### Computed lattice parameter b, band gap and lattice parameter c for a set of crystals of space group Pmmn that contain bromine

In this example, 7 crystals of space group Pmmn that contain bromine are compared. Their lattice parameter b, band gap and lattice parameter c were calculated with PBE+D3(BJ), using GPAW.

| crystal | b (Å) | band gap (eV) | c (Å) |
|---|---|---|---|
| InBrO | 4.08 | 2.1 | 8.6913 |
| ZrBrN | 4.10 | 1.8 | 8.6537 |
| HfBrN | 4.13 | 2.1 | 8.6042 |
| TiBrN | 3.93 | 0.6 | 8.2424 |
| TiBrO | 4.02 | 0.0 | 7.8734 |
| GaSBr | 5.04 | 1.4 | 7.7004 |
| TiPBr | 4.84 | 0.0 | 7.5572 |

- A single element is replaced by the next one down its group in the series TiBrN 0.6 eV, ZrBrN 1.8 eV, HfBrN 2.1 eV. At each step, the band gap rises.
- A larger lattice parameter c mostly goes with a larger band gap in this table, but not in every case.
- An exception to this tendency is formed by ZrBrN and HfBrN. The lattice parameter c of ZrBrN is larger (8.6537 Å against 8.6042 Å), yet its band gap (1.8 eV) is smaller than that of HfBrN (2.1 eV).